Crystals of space group Cm, calculated effective hole mass, band gap and mean nearest-neighbour distance

For 11 crystals of space group Cm, the effective hole mass, band gap and mean nearest-neighbour distance were calculated with PBE in VASP and are given in the table.

```
crystal       hole mass (mₑ)  band gap (eV)  mean nearest-neighbour distance (Å)
Al5InAs3P3              0.26          1.189                                2.426
YGa2InN4                0.59          0.577                                2.114
Si7GeSn2                0.15          0.325                                2.422
YScAl8In2N12            1.51          2.460                                1.948
YSc3Al2N6               0.47          0.613                                2.059
CdPbSeS                 0.71          1.275                                2.665
Pt2Sn2SeS7              0.75          0.738                                2.446
Cs2LiSbIBr5             1.70          0.716                                2.890
Cd12TeSe9S2             0.18          0.594                                2.652
KZrTiBiO6               0.98          3.060                                2.021
Al5Ga3SbP7              0.29          0.512                                2.398
```

Band gap does not follow mean nearest-neighbour distance in any clear way across these crystals. Remark: PBE usually underestimates band gaps compared with measurement.